**Computed formation energy and net spin moment per atom for a set of crystals of space group C2/m**

Using VASP with PBE+U, I calculated the formation energy and net spin moment per atom of 16 crystals of space group C2/m, and these are the values.

\begin{tabular}{lrr}
\hline
crystal & formation energy (eV/atom) & net moment per atom (μB) \\
\hline
ScMn5Fe2O12 & -2.039 & 1.500 \\
Na3Mn6O13 & -1.823 & 0.864 \\
MnCr3Ag4O8 & -1.618 & 0.812 \\
Na3Mn2IrO6 & -1.782 & 0.667 \\
Ti2MnCuF11 & -3.223 & 0.333 \\
MnPbBiO5 & -1.532 & 0.250 \\
TiMn3Fe2O8 & -2.177 & 0.214 \\
V3Zn2FeO8 & -2.213 & 0.214 \\
Li3Mn4NiO8 & -2.020 & 0.188 \\
Mn3CdFe4O12 & -1.696 & 0.187 \\
Mn3FeSn2O8 & -1.939 & 0.071 \\
MnFeIr2O6 & -1.138 & 0.044 \\
VCoPb2O6 & -1.683 & 0.000 \\
V2FeCu3O6 & -1.681 & 0.000 \\
Ba2Cd3Fe7O14 & -1.642 & 0.000 \\
Ba2Mn2NiF10 & -3.326 & 0.000 \\
\hline
\end{tabular}

Across these crystals, the formation energy shows no clear dependence on the net spin moment per atom. MnFeIr2O6 has the highest formation energy in the table (-1.138 eV/atom), and Ba2Mn2NiF10 has the lowest formation energy (-3.326 eV/atom).

The calculations say nothing about whether each of these crystals can actually be made. Some are known only on paper.